Mean nearest-neighbour distance, electron affinity, surface energy and ionisation energy of films that contain titanium

We calculated the mean nearest-neighbour distance, electron affinity, surface energy and ionisation energy of 12 films that contain titanium with r2SCAN, using the unnamed code, and collected the results in the table below.

\begin{tabular}{lrrrrrr}
\hline
crystal & crystal structure & film & mean nearest-neighbour distance (Å) & electron affinity (eV) & surface energy (J/m²) & ionisation energy (eV) \\
\hline
HfTiNi2Sn2(110) & Pmn2\_1 & 11.5 Å & 2.519 & 4.07 & 2.221 & 4.1 \\
TiSiC2(11-20) & P3m1 & 4.8 Å & 1.882 & 4.11 & 2.312 & 4.2 \\
Ti2GaPt2Sb(110) & I-42d & 10.7 Å & 2.547 & 4.20 & 1.812 & 4.2 \\
TiPtGe(110) & half-Heusler & 10.5 Å & 2.521 & 4.27 & 2.128 & 4.4 \\
BaTiS4(001) & C2/c & 13.9 Å & 2.320 & 3.87 & 0.294 & 5.4 \\
ThTi2O6(010) & C2/m & 5.7 Å & 1.891 & 2.92 & 1.122 & 6.3 \\
Sr2ZrTiO6(100) & I4/m & 11.2 Å & 2.048 & 2.93 & 1.191 & 6.3 \\
SrTiO3(100) & I4/mcm & 8.2 Å & 1.997 & 3.57 & 1.236 & 6.4 \\
TiWO5(100) & Pmn2\_1 & 7.6 Å & 1.769 & 4.69 & 0.575 & 7.3 \\
Ti2GeSnO8(010) & Immm & 9.8 Å & 1.896 & 6.27 & 1.249 & 7.8 \\
ZrTiO4(100) & Pmn2\_1 & 3.9 Å & 1.838 & 3.19 & 0.485 & 7.9 \\
TiO2(100) & Pbcn & 6.8 Å & 1.835 & 5.17 & 1.429 & 8.1 \\
\hline
\end{tabular}

Of all entries, Ti2GaPt2Sb(110) has the largest mean nearest-neighbour distance (2.547 Å) and TiWO5(100) the smallest mean nearest-neighbour distance (1.769 Å). On the whole, the ionisation energy drops as the mean nearest-neighbour distance rises, though not in every case. Sr2ZrTiO6(100) and TiSiC2(11-20) are an exception. Sr2ZrTiO6(100) has a larger mean nearest-neighbour distance than TiSiC2(11-20) (2.048 Å and 1.882 Å), but a higher ionisation energy (6.3 eV and 4.2 eV). The mean nearest-neighbour distance of TiSiC2(11-20) (1.882 Å) is close to that of Ti2GeSnO8(010) (1.896 Å). Their ionisation energy, however, differs clearly, at 4.2 eV against 7.8 eV.